Calculations with r2SCAN, run in VASP 6.6.1, provide the density of states near the Fermi level and maximum atomic spin moment of the 14 crystals of space group P4/mmm in the table below. Before these calculations, the crystal structures were relaxed with PBEsol. Unlike the other columns, the mean atomic mass comes from the formula alone, not from the calculations.

```json
[
  {"crystal": "FeRuBi2O6", "DOS within 0.2 eV of the Fermi level (states/eV per atom)": 0.24, "mean atomic mass (u)": 67, "max. spin moment of an atom (μB)": 4.0},
  {"crystal": "Fe5Co3Pd2", "DOS within 0.2 eV of the Fermi level (states/eV per atom)": 0.50, "mean atomic mass (u)": 67, "max. spin moment of an atom (μB)": 3.2},
  {"crystal": "Fe3Co", "DOS within 0.2 eV of the Fermi level (states/eV per atom)": 0.34, "mean atomic mass (u)": 57, "max. spin moment of an atom (μB)": 2.8},
  {"crystal": "Fe6NiPd", "DOS within 0.2 eV of the Fermi level (states/eV per atom)": 0.67, "mean atomic mass (u)": 63, "max. spin moment of an atom (μB)": 3.0},
  {"crystal": "AlGaNi6", "DOS within 0.2 eV of the Fermi level (states/eV per atom)": 0.58, "mean atomic mass (u)": 56, "max. spin moment of an atom (μB)": 0.3},
  {"crystal": "CoRuBi2O6", "DOS within 0.2 eV of the Fermi level (states/eV per atom)": 0.48, "mean atomic mass (u)": 67, "max. spin moment of an atom (μB)": 2.4},
  {"crystal": "Fe5CoCuPt", "DOS within 0.2 eV of the Fermi level (states/eV per atom)": 0.60, "mean atomic mass (u)": 75, "max. spin moment of an atom (μB)": 3.0},
  {"crystal": "Co5NiRu2", "DOS within 0.2 eV of the Fermi level (states/eV per atom)": 1.07, "mean atomic mass (u)": 69, "max. spin moment of an atom (μB)": 1.9},
  {"crystal": "ZrRuPb2O6", "DOS within 0.2 eV of the Fermi level (states/eV per atom)": 0.23, "mean atomic mass (u)": 70, "max. spin moment of an atom (μB)": 1.4},
  {"crystal": "TaFePb2O6", "DOS within 0.2 eV of the Fermi level (states/eV per atom)": 0.10, "mean atomic mass (u)": 75, "max. spin moment of an atom (μB)": 4.0},
  {"crystal": "Mn6PtRuC2", "DOS within 0.2 eV of the Fermi level (states/eV per atom)": 0.72, "mean atomic mass (u)": 65, "max. spin moment of an atom (μB)": 3.3},
  {"crystal": "CoCu6Pt", "DOS within 0.2 eV of the Fermi level (states/eV per atom)": 0.37, "mean atomic mass (u)": 79, "max. spin moment of an atom (μB)": 1.8},
  {"crystal": "MnFeNi5Pt", "DOS within 0.2 eV of the Fermi level (states/eV per atom)": 0.47, "mean atomic mass (u)": 75, "max. spin moment of an atom (μB)": 3.7},
  {"crystal": "Fe4Ni3Pt", "DOS within 0.2 eV of the Fermi level (states/eV per atom)": 0.58, "mean atomic mass (u)": 74, "max. spin moment of an atom (μB)": 2.9}
]
```

On average, the maximum atomic spin moment is 3.3 μB for the 8 crystals that contain iron and 1.8 μB for the rest. Knowing the maximum atomic spin moment of a crystal in this table tells us little about its mean atomic mass.